The table below gathers 8 crystals of space group C2 and gives their density and mean nearest-neighbour distance, all calculated with PET-OMAD-S in UPET 0.3.1.

| crystal | density (g/cm³) | mean nearest-neighbour distance (Å) |
|---|---|---|
| Zn2Cu4GeSnSe8 | 5.7 | 2.400 |
| CdHg2Te3 | 8.2 | 2.744 |
| TaNb3P4 | 7.8 | 2.516 |
| ZrSi2Ge3N8 | 5.1 | 1.782 |
| Nb6As5P | 7.9 | 2.569 |
| HfTiSi3Ge | 6.9 | 2.602 |
| HfSi3Ge2N8 | 5.7 | 1.769 |
| ScAlN2 | 4.2 | 2.069 |

The density spans a range from 4.2 g/cm³ for ScAlN2 up to 8.2 g/cm³ for CdHg2Te3. In most cases, the crystals with the higher density are also the ones with the larger mean nearest-neighbour distance. The comparison between HfSi3Ge2N8 and ScAlN2 breaks the pattern. The density is 5.7 g/cm³ for HfSi3Ge2N8 and 4.2 g/cm³ for ScAlN2, but the mean nearest-neighbour distance of HfSi3Ge2N8, 1.769 Å, is smaller than the 2.069 Å found for ScAlN2.